Using SIESTA 5.4.2 at the PW91 level, the band gap, ionisation energy and electron affinity were obtained for 17 films with (11-20) faces. They are listed below. The crystal structures had previously been relaxed with PBE.

| crystal | crystal structure | film | band gap (eV) | ionisation energy (eV) | electron affinity (eV) |
|---|---|---|---|---|---|
| BaCuP(11-20) | P6_3/mmc | 6.3 Å | 0.340 | 2.81 | 2.47 |
| Sc3Al2InN6(11-20) | – | 9 Å, In at the surface | 0.477 | 3.60 | 3.12 |
| ScAlN2(11-20) | – | 9 Å, Al at the surface | 0.952 | 3.67 | 2.72 |
| ScAlInN3(11-20) | P3m1 | 6.3 Å | 0.174 | 4.36 | 4.19 |
| Sn4PbTe2S3(11-20) | R3m | 6.5 Å | 0.570 | 4.37 | 3.80 |
| Si5Ge(11-20) | P3m1 | 7.8 Å, H-capped | 1.263 | 4.77 | 3.51 |
| InBPN(11-20) | P3m1 | 6.8 Å | 0.536 | 4.82 | 4.28 |
| GaInN2(11-20) | R3m | 5.1 Å | 0.578 | 5.02 | 4.44 |
| AlBN2(11-20) | P3m1 | 8.6 Å | 2.748 | 5.15 | 2.40 |
| Al3GaInAs5(11-20) | R3m | 6.2 Å | 0.433 | 5.18 | 4.75 |
| Al2BAs3(11-20) | P3m1 | 3.8 Å | 1.621 | 5.36 | 3.74 |
| CaHCl(11-20) | P6_3/mmc | 3.8 Å | 3.112 | 5.46 | 2.35 |
| MgZn2SeS2(11-20) | P3m1 | 5.9 Å | 2.742 | 5.91 | 3.16 |
| AlInCdO4(11-20) | R3m | 6.7 Å | 1.236 | 6.05 | 4.81 |
| ZnBeO2(11-20) | P3m1 | 5.9 Å | 2.712 | 6.19 | 3.48 |
| Zn5SeS4(11-20) | R3m | 3.9 Å | 3.179 | 6.22 | 3.04 |
| NaHClF(11-20) | R3m | 4.1 Å | 5.631 | 7.37 | 1.73 |

On the whole, the band gap is larger where the ionisation energy is higher. The tendency does not hold for Al3GaInAs5(11-20) and ScAlN2(11-20). Although Al3GaInAs5(11-20) has the higher ionisation energy of the two (5.18 eV, 3.67 eV), its band gap of 0.433 eV is smaller than the 0.952 eV of ScAlN2(11-20). NaHClF(11-20) has the largest band gap in the table (5.631 eV) and ScAlInN3(11-20) the smallest (0.174 eV). A similar ionisation energy need not mean a similar band gap: AlBN2(11-20) and Al3GaInAs5(11-20) have ionisation energies of 5.15 eV and 5.18 eV but band gaps of 2.748 eV and 0.433 eV. The mean band gap is 0.572 eV over the 6 crystals that contain indium and 2.261 eV over the remainder.